Transverse speed of sound, bulk modulus, Young's modulus and formation energy of crystals of space group Immm

Below are 11 crystals of space group Immm. For each one the table gives the transverse speed of sound, bulk modulus, Young's modulus and formation energy, as calculated with PET-OMAD-S in UPET.

```
crystal     transverse speed of sound (km/s)  bulk modulus (GPa)  Young's modulus (GPa)  formation energy (eV/atom)
Cs2PtS2                                  1.7               35.60                   45.3                     −0.9830
Na2PtS2                                  1.5               41.43                   30.4                     −0.8712
CdPb2TeSe2                               1.6               51.43                   54.5                     −0.4370
Mg5Se4S                                  3.3               64.59                  106.6                     −1.3048
NbAl2C3                                  4.8              218.95                  295.5                      0.1197
HfTiB4                                   5.2              235.33                  510.5                     −1.0641
Zr2HfN3                                  3.8              250.23                  354.2                     −1.9684
ZrTa2C3                                  3.6              276.82                  391.6                     −0.8215
TiTa2C3                                  3.8              280.10                  414.7                     −0.8355
HfTa2C3                                  3.4              282.56                  408.2                     −0.8379
Ta2VC3                                   3.7              295.00                  412.6                     −0.6003
```

For formation energy, the extremes are NbAl2C3 (0.1197 eV/atom), with the highest value, and Zr2HfN3 (−1.9684 eV/atom), with the lowest value. For these crystals, formation energy and bulk modulus do not follow each other in any clear way. With one element replaced by its heavier group neighbour at each step, the formation energy follows no single trend: TiTa2C3 −0.8355 eV/atom, ZrTa2C3 −0.8215 eV/atom, HfTa2C3 −0.8379 eV/atom. A mean formation energy of −1.2901 eV/atom applies to the 3 crystals that contain hafnium, against −0.7167 eV/atom for all other entries.